Given below are change in volume per atom and distance to the site's neighbours of 14 antimony-doped crystals, as calculated with PBEsol using VASP.

```
crystal     crystal structure                                                                 defect  change in volume (%)  mean distance to neighbours (Å)
PbSnS2                 P4/mmm                                             Sb-doped, cell of 32 atoms                −0.901                            2.803
Cd3HgTe3S                  Pm                                             Sb-doped, cell of 32 atoms                −0.256                            2.743
Sn3Te2Se                P-3m1  Sb-doped, −0.75% biaxial strain in the (0001) plane, cell of 24 atoms                 0.500                            3.022
BaNiSe2                  R-3m                                             Sb-doped, cell of 32 atoms                 0.727                            2.570
LiAlGe           half-Heusler                                             Sb-doped, cell of 48 atoms                 1.207                            2.748
Si5Ge6Sn                 Pmm2                                             Sb-doped, cell of 24 atoms                 2.042                            2.692
Zn3CdS4                 P-43m                                             Sb-doped, cell of 32 atoms                 2.059                            2.682
Al4GaInAs6               C222                                             Sb-doped, cell of 24 atoms                 2.140                            2.618
RuSi                CsCl type                                             Sb-doped, cell of 32 atoms                 2.369                            2.603
Be2Si2As3P                 Pm                                             Sb-doped, cell of 32 atoms                 2.371                            2.625
Si4GeC3                 P-43m                                             Sb-doped, cell of 32 atoms                 2.440                            2.244
Sr2TiMnO6               Fm-3m                                             Sb-doped, cell of 40 atoms                 2.885                            1.956
MgSiN2                   P3m1                                             Sb-doped, cell of 36 atoms                 3.755                            1.926
Ba2MgWO6                Fm-3m                                             Sb-doped, cell of 40 atoms                 3.939                            2.175
```

A tendency is seen: as the change in volume per atom rises, the distance to the site's neighbours mostly falls. Against this trend, the distance to the site's neighbours of Sb-doped Zn3CdS4 (2.682 Å) is larger than that of Sb-doped BaNiSe2 (2.570 Å), even though the change in volume per atom of Sb-doped Zn3CdS4 (2.059 %) is larger than that of Sb-doped BaNiSe2 (0.727 %). Averaged over the 3 crystals that contain sulfur, the change in volume per atom is 0.301 %. Over the remaining crystals it is 2.216 %. Of all entries, Sb-doped Ba2MgWO6 has the largest change in volume per atom (3.939 %) and Sb-doped PbSnS2 the smallest (−0.901 %).